Calculated values of work function and surface energy for 10 films with (010) faces are given below. All runs used PBE in GPAW.

```
crystal        crystal structure    film  work function (eV)  surface energy (J/m²)
TiW2(010)                   Cmmm   6.7 Å               4.633                    2.7
TiMoP2(010)                 Imm2   8.3 Å               4.574                    2.4
Co2Rh(010)                  Immm   5.4 Å               4.676                    2.4
PdPtSi2(010)              Pmc2_1  18.2 Å               4.747                    1.9
NiPdSi2(010)              P2_1/m   6.8 Å               4.625                    1.5
TiNbGe4(010)                Amm2   5.6 Å               4.445                    1.4
ZrHfTiN3(010)               Imm2   4.5 Å               2.637                    1.4
GaPd2(010)                  Pnma   8.2 Å               4.564                    1.4
TiTaSi2(010)                Immm   4.5 Å               3.762                    1.3
Y2Cl3(010)                  C2/m   5.8 Å               2.967                    0.6
```

The surface energy was highest for TiW2(010) (2.7 J/m²) and lowest for Y2Cl3(010) (0.6 J/m²). In most cases, a crystal with a larger work function also showed a higher surface energy. One case ran the other way: PdPtSi2(010), with the larger work function (4.747 eV against 4.633 eV for TiW2(010)), had a surface energy of 1.9 J/m², lower than the 2.7 J/m² of TiW2(010).